Calculated values of density of states near the Fermi level and maximum atomic spin moment for 13 crystals that contain palladium follow. All runs used WC in Quantum ESPRESSO. Geometries were relaxed with PBEsol in a preceding step.

| crystal | structure | DOS within 0.2 eV of the Fermi level (states/eV per atom) | max. spin moment of an atom (μB) |
|---|---|---|---|
| Ni3Pd | Cmmm | 1.6 | 0.74 |
| Ni2PdPt | C2/m | 1.5 | 0.83 |
| Co2NiPd | P4/mmm | 1.3 | 1.83 |
| MnFeCoPd | P4mm | 1.3 | 2.67 |
| Co3PdB2 | Fmm2 | 1.1 | 0.91 |
| Co2PdPt | C2/m | 1.1 | 1.95 |
| FeNiPd2 | P2/m | 1.0 | 3.08 |
| FeCoPd2 | Pmmm | 1.0 | 3.01 |
| MnCoNiPd | P4mm | 1.0 | 3.41 |
| MnCoPdPt | P4mm | 0.8 | 3.65 |
| Fe2PdPt | Cmmm | 0.6 | 2.93 |
| Fe5Pd4Pt | P4/mmm | 0.6 | 2.98 |
| FePd | P4/mmm | 0.6 | 2.96 |

The largest maximum atomic spin moment belongs to MnCoPdPt, the smallest to Ni3Pd. Crystals with a higher density of states near the Fermi level mostly have a smaller maximum atomic spin moment. Compare FeNiPd2 and Fe2PdPt: the density of states near the Fermi level is 1.0 states/eV per atom against 0.6 states/eV per atom, the maximum atomic spin moment 3.08 μB against 2.93 μB, so FeNiPd2 combines a higher density of states near the Fermi level with a maximum atomic spin moment that is larger. Averaged over the 3 crystals that contain manganese, the maximum atomic spin moment is 3.24 μB. The remaining crystals average 2.12 μB.

Calculations of this kind do not show whether all of these crystals can be made, and some exist only on paper.